## Crystals that contain oxygen: formation energy, effective hole mass and minimum direct gap

Each row gives one of 12 crystals that contain oxygen. The columns hold the formation energy, effective hole mass and minimum direct gap, as calculated with PBE in CP2K 2026.2.

| crystal | formation energy (eV/atom) | hole mass (mₑ) | minimum direct gap (eV) |
|---|---|---|---|
| TiSiPb2O6 (Fm-3m) | -2.0698 | 0.44 | 1.7 |
| CaLaTiAlO6 (F-43m) | -3.1623 | 1.03 | 2.8 |
| Sr2TiPbO6 (Amm2) | -2.3362 | 1.36 | 1.6 |
| ScZn3InO6 (R3m) | -1.8769 | 1.47 | 1.3 |
| NbAg3O4 (C2/c) | -1.1623 | 1.96 | 1.4 |
| LiZn3SbO6 (R-3c) | -1.2853 | 1.97 | 1.2 |
| MgTiO3 (R3c) | -2.9058 | 2.07 | 3.6 |
| Zn3SiO5 (R3m) | -1.6825 | 2.09 | 1.4 |
| LuAl3O6 (R3) | -3.0434 | 2.35 | 5.0 |
| Sr2WMoO8 (I-4) | -2.6486 | 2.65 | 3.9 |
| HfZn2SnO6 (R3) | -2.0238 | 3.25 | 2.5 |
| ZrTi3O8 (Pm) | -3.0817 | 4.45 | 3.0 |

NbAg3O4 has the highest formation energy in the table, at -1.1623 eV/atom. CaLaTiAlO6 has the lowest, at -3.1623 eV/atom. Where the formation energy is higher, the minimum direct gap is mostly smaller. Sr2WMoO8 has a higher formation energy than CaLaTiAlO6, at -2.6486 eV/atom against -3.1623 eV/atom. Yet its minimum direct gap is larger, at 3.9 eV against 2.8 eV. The 4 crystals that contain zinc have a mean formation energy of -1.7171 eV/atom. The others have a mean of -2.5513 eV/atom.

Calculations of this kind do not show whether all of these crystals can be made. Some exist only on paper.